Consider the following 10 crystals that contain indium. Their band gaps were calculated using VASP at the mTASK level, and the results are given in the table. The crystal structures had been relaxed beforehand with HSE06. The mean atomic mass is not a result of the calculations. It follows directly from the chemical formula.

```
crystal             band gap (eV)  mean atomic mass (u)
Sc2InN3 (I4/mmm)            1.437                    41
YInO3 (R3c)                 4.519                    50
InAu2BS4 (I-4)              0.968                    81
AlGa4In3As8 (Pm)            0.834                    78
Sc2AlGa4InAs8 (Pm)          1.365                    69
InCuTe2 (I-42d)             0.843                   108
In2O3 (R-3c)                2.781                    56
Mg2InAgS4 (I-42m)           3.468                    50
In2S3 (R-3c)                1.896                    65
Li2InBS4 (I-4)              4.611                    33
```

Looking down the band gap column, the values run from 0.834 eV for AlGa4In3As8 up to 4.611 eV for Li2InBS4. Crystals with a higher mean atomic mass tend, on the whole, to have a smaller band gap. Compare In2O3 with Sc2InN3: In2O3 has the higher mean atomic mass, 56 u as against 41 u, and yet its band gap (2.781 eV) is larger than that of Sc2InN3 (1.437 eV). It should be borne in mind that such calculations cannot tell us whether every one of these crystals can be made. Some exist only on paper.